**Computed defect formation energy and density of states near the Fermi level across arsenic vacancies**

Below are 9 arsenic vacancies with their defect formation energy and density of states near the Fermi level, as calculated using VASP with r2SCAN.

| crystal | crystal structure | defect | defect formation energy (eV) | DOS within 0.4 eV of the Fermi level (states/eV per atom) |
|---|---|---|---|---|
| Ga4Sb2AsP | Cm | As vacancy, cell of 31 atoms | 2.70 | 0.18 |
| In4As2PN | R3m | As vacancy (site 1 of 2), cell of 31 atoms | 2.02 | 0.12 |
| Mo5As4 | I4/m | As vacancy, cell of 26 atoms | 2.31 | 0.53 |
| In5As4N | R3m | As vacancy (site 3 of 4), cell of 29 atoms | 2.33 | 0.12 |
| ScAs | rock salt | As vacancy, cell of 31 atoms | 0.23 | 0.22 |
| BaHfAs2 | R-3m | As vacancy, cell of 27 atoms | 3.21 | 0.32 |
| AlInSbAs | R3m | As vacancy, cell of 27 atoms | 1.20 | 0.35 |
| CsCd4As3 | R-3m | As vacancy (4-fold site), cell of 31 atoms | 1.66 | 0.09 |
| GaInAsN | P3m1 | As vacancy, cell of 35 atoms | 2.33 | 0.09 |

No clear relation between density of states near the Fermi level and defect formation energy shows up in this table. The defects are neutral, and their energies are for atoms exchanged with the pure elements.